Formation energy and lattice parameter a of crystals with the half-Heusler structure

MS2 calculations performed in GPAW provide the formation energy and lattice parameter a of the 16 crystals with the half-Heusler structure collected here.

| crystal | formation energy (eV/atom) | a (Å) |
|---|---|---|
| TaInPt | -0.3931 | 6.1842 |
| TaTlPt | -0.1087 | 6.2273 |
| LiAlGe | -0.3196 | 5.9760 |
| TaGaPt | -0.5786 | 5.9897 |
| LiAlSn | -0.2180 | 6.3958 |
| VFeSb | -0.2308 | 5.7330 |
| LiAgS | -0.6513 | 5.9724 |
| ZrGaAu | -0.6347 | 6.2359 |
| ZrRhAs | -1.0443 | 6.0527 |
| ScAuSn | -0.8659 | 6.4340 |
| ScAuGe | -0.7555 | 6.2153 |
| TaFeSb | -0.2779 | 5.8804 |
| TiGaAu | -0.4521 | 6.0310 |
| NbFeSb | -0.3599 | 5.8908 |
| LiAgO | -0.5695 | 5.3447 |
| TiRhAs | -0.9034 | 5.8463 |

Within this set, the lattice parameter a gives no useful indication of the formation energy.